# Computed density, mean nearest-neighbour distance, minimum optical phonon frequency and maximum zone-centre phonon frequency without LO shift of crystals of space group Fm-3m

Using UPET and PET-OMat-S, we determined the density, mean nearest-neighbour distance, minimum optical phonon frequency and maximum zone-centre phonon frequency without LO shift of 11 crystals of space group Fm-3m. The table summarizes these results.

```
crystal    density (g/cm³)  mean nearest-neighbour distance (Å)  min. optical phonon at Γ (cm⁻¹)  max. phonon at Γ, no LO shift (cm⁻¹)
Li3Ag                 3.18                               2.7934                            162.4                                 352.8
VCrCl2F6              3.61                               2.1840                             95.8                                 483.8
HfTaF6                5.30                               2.0408                             63.6                                 533.9
YCd3                  7.60                               3.1154                             92.0                                 146.8
Zn2Ni6C               8.46                               2.0341                            104.1                                 657.0
AlRuBi2O6             9.12                               2.0695                           -255.5                                 744.8
Cu7Pd                 9.27                               2.5936                             98.2                                 259.9
TaRuPb2O6            10.05                               2.1740                            -97.7                                 767.2
Cu3Bi                10.17                               2.7676                             74.9                                 125.6
Hf3Sn                12.56                               3.0400                             86.2                                 148.2
Au3Sn                14.89                               2.9513                             68.0                                  95.8
```

Of the crystals listed, YCd3 had the largest mean nearest-neighbour distance (3.1154 Å) and Zn2Ni6C the smallest (2.0341 Å). Crystals with a larger mean nearest-neighbour distance mostly showed a lower maximum zone-centre phonon frequency without LO shift. The tendency did not hold for YCd3 compared with Au3Sn: with a larger mean nearest-neighbour distance (3.1154 Å against 2.9513 Å), YCd3 had a higher maximum zone-centre phonon frequency without LO shift, 146.8 cm⁻¹ against 95.8 cm⁻¹. A close match in mean nearest-neighbour distance between VCrCl2F6 (2.1840 Å) and TaRuPb2O6 (2.1740 Å) was not reflected in the maximum zone-centre phonon frequency without LO shift, which was 483.8 cm⁻¹ and 767.2 cm⁻¹, respectively. Where a negative frequency appeared in the table, it represented an imaginary mode, and the corresponding structure was therefore taken as not stable in this form.